**Calculated Young's modulus, elastic constant C12, longitudinal speed of sound and Poisson's ratio of crystals of three elements**

The Young's modulus, elastic constant C12, longitudinal speed of sound and Poisson's ratio of 8 crystals of three elements have been calculated with SevenNet-l3i5, using SevenNet 0.13.0. The results are collected in the following table.

| crystal | Young's modulus (GPa) | C12 (GPa) | longitudinal speed of sound (km/s) | Poisson's ratio |
|---|---|---|---|---|
| Al3NiRu (I4mm) | 113.10 | 133 | 5.8 | 0.368 |
| ZrNbC (R3m) | 140.20 | 115 | 5.7 | 0.344 |
| La3ScO6 (R3) | 117.31 | 115 | 5.4 | 0.322 |
| CaGaO (P4/nmm) | 78.02 | 54 | 5.2 | 0.335 |
| MgGa3Ni4 (R-3m) | 52.18 | 122 | 4.6 | 0.437 |
| Al2Cu3S6 (R3) | 46.91 | 32 | 4.6 | 0.330 |
| LuYCu2 (Heusler) | 67.57 | 55 | 3.6 | 0.346 |
| K3SbO3 (I-43m) | 31.55 | 14 | 3.6 | 0.268 |

A tendency is seen for the Young's modulus to rise with the longitudinal speed of sound: a higher longitudinal speed of sound mostly goes with a higher Young's modulus. This tendency is not followed by Al2Cu3S6 and LuYCu2. Although Al2Cu3S6 has the higher longitudinal speed of sound (4.6 km/s, compared with 3.6 km/s for LuYCu2), its Young's modulus of 46.91 GPa is lower than the 67.57 GPa of LuYCu2.